## Table of surface energy and mean nearest-neighbour distance for films that contain silicon

The data set covers 9 films that contain silicon. For each crystal it gives surface energy and mean nearest-neighbour distance, calculated with PET-OMat-S using UPET.

| crystal | crystal structure | film | surface energy (J/m²) | mean nearest-neighbour distance (Å) |
|---|---|---|---|---|
| BeSiP2(11-20) | R3m | 10.8 Å | 0.927 | 2.16 |
| Mn3Si(110) | Fm-3m | 7.9 Å | 2.289 | 2.43 |
| TiPdSi2(010) | P2_1/m | 5.3 Å | 1.274 | 2.44 |
| Hf2TaSi2(100) | P4/mbm | 16.9 Å | 2.507 | 2.58 |
| PdRuSi4(11-20) | R-3m | 6.1 Å | 1.143 | 2.42 |
| CoNiSi2(100) | P2_1 | 4.4 Å | 1.271 | 2.29 |
| MoSi3C4(11-20) | P3m1 | 4.6 Å | 2.220 | 1.84 |
| ZnSiN2(11-20) | R-3m | 7.1 Å | 1.970 | 1.91 |
| SiO2(001) | rutile | 4.0 Å | 2.804 | 1.67 |

Knowing the surface energy of a crystal here says little about its mean nearest-neighbour distance. The surface energy ranges from 0.927 J/m² for BeSiP2(11-20) to 2.804 J/m² for SiO2(001).